For 12 crystals that contain tin, volume per atom and effective hole mass were calculated with PBE+D3(BJ) using VASP 6.6.1. The results are listed below. The mean atomic mass needs no calculation. It is fixed by the formula.

```
crystal      structure  mean atomic mass (u)  volume per atom (Å³)  hole mass (mₑ)
Ca2SnPbF8         P4mm                    47                  15.4             2.2
SnPbO2            P4mm                    89                  18.7             2.0
ZrGe2SnO8         Pmm2                    40                  11.0             1.7
MgSn5O6             Pm                    59                  17.5             1.0
MgSnO2              Cm                    44                  17.0             1.0
SnSeS               Pm                    77                  24.1             0.9
ZnSn2O3         P2_1/m                    58                  17.2             0.8
ZrSnS4            P3m1                    56                  22.4             0.8
ZnSn3O4           Amm2                    61                  17.4             0.8
Sn3Se4S2          P3m1                    82                  24.5             0.6
Zr4Hf3SnS16       C2/m                    64                  21.9             0.6
ZrSn2S6           C2/m                    58                  22.5             0.5
```

Crystals with a larger volume per atom mostly have a higher mean atomic mass as well. ZrSnS4 and ZnSn3O4 run against this tendency. ZrSnS4 has the larger volume per atom, 22.4 Å³ against 17.4 Å³, yet its mean atomic mass is lower: 56 u against 61 u. ZrSn2S6 and SnPbO2 also break the tendency. ZrSn2S6 has the larger volume per atom of the two, 22.5 Å³ against 18.7 Å³, but its mean atomic mass of 58 u is lower than the 89 u of SnPbO2. Values of volume per atom range from 11.0 Å³ for ZrGe2SnO8 to 24.5 Å³ for Sn3Se4S2. The 5 crystals that contain sulfur have a mean volume per atom of 23.1 Å³. The others average 16.3 Å³.